# Computed net spin moment per atom and volume per atom for crystals that contain lanthanum

Below are 11 crystals that contain lanthanum. For each one the table gives the net spin moment per atom and volume per atom, as calculated with PBE in VASP 6.6.1.

| crystal | structure | net moment per atom (μB) | volume per atom (Å³) |
|---|---|---|---|
| LaFe3CoB | P6/mmm | 1.127 | 13.6 |
| LaFe3B | Imma | 1.004 | 15.1 |
| La2Co17C3 | R-3m | 0.925 | 12.1 |
| Ca2LaFeO6 | R-3 | 0.300 | 13.5 |
| LaYNi10 | Pmmm | 0.252 | 13.9 |
| LaTiO3 | P3m1 | 0.200 | 13.5 |
| La6Al16CoNi6 | Fm-3m | 0.000 | 17.8 |
| LaIn6Ni7 | Ibam | 0.000 | 17.1 |
| La2Co2Sn | Cmce | 0.000 | 22.1 |
| LaCrSn4 | Pmma | 0.000 | 25.4 |
| La2Ni9Si6 | P6/mmm | 0.000 | 15.2 |

On the whole, volume per atom and net spin moment per atom pull in opposite directions here: where the volume per atom is larger, the net spin moment per atom is usually smaller. Exceptions exist. For LaFe3B, the volume per atom is 15.1 Å³ and the net spin moment per atom 1.004 μB, for LaTiO3 they are 13.5 Å³ and 0.200 μB, so the volume per atom of LaFe3B is larger while its net spin moment per atom is larger. A similar volume per atom does not guarantee a similar net spin moment per atom. For LaFe3B the values are 15.1 Å³ and 1.004 μB, for La2Ni9Si6 they are 15.2 Å³ and 0.000 μB. For volume per atom, the extremes are LaCrSn4 (25.4 Å³), with the largest value, and La2Co17C3 (12.1 Å³), with the smallest value. Whether every one of these crystals can be synthesised is not something these calculations answer, and a few are purely hypothetical.